Crystals of four elements: band gap and mean nearest-neighbour distance

The table lists band gap and mean nearest-neighbour distance for 15 crystals of four elements, calculated with r2SCAN+rVV10 in VASP. The mean atomic mass follows directly from the formula of each crystal and is not a result of the calculations.

```
crystal            band gap (eV)  mean nearest-neighbour distance (Å)  mean atomic mass (u)
NaCNO (R3m)                4.935                                 1.50                    16
AlB5As2N4 (P3m1)           0.000                                 1.76                    24
Y2AlBN4 (Cm)               2.113                                 1.77                    34
GaB2PN2 (I-4m2)            1.160                                 1.78                    25
AlBAsN (P-6m2)             0.830                                 1.87                    32
Ga3In3Sb2N4 (Cm)           0.000                                 2.13                    71
BaSrIrO4 (I4mm)            0.000                                 2.16                    69
SiSnPbC (R3m)              0.000                                 2.23                    92
ReWSe2S2 (P-6m2)           0.000                                 2.47                    99
Mg2CdGeS4 (Cm)             0.000                                 2.53                    45
TaNb3As2P2 (Cm)            0.000                                 2.56                    84
Y3Al3NiPd2 (P-6)           0.000                                 2.72                    69
CuAgPdSn (F-43m)           0.000                                 2.75                    99
GeSb2Te3Se (Pm)            0.326                                 2.90                   111
GaGe2BiTe5 (P3m1)          0.000                                 2.92                   118
```

Crystals with a higher mean atomic mass tend to have a larger mean nearest-neighbour distance. The tendency does not hold in every case. Compare SiSnPbC and Y3Al3NiPd2: the former has the higher mean atomic mass (92 u against 69 u), but its mean nearest-neighbour distance is smaller (2.23 Å against 2.72 Å). The mean nearest-neighbour distance is largest for GaGe2BiTe5 (2.92 Å) and smallest for NaCNO (1.50 Å).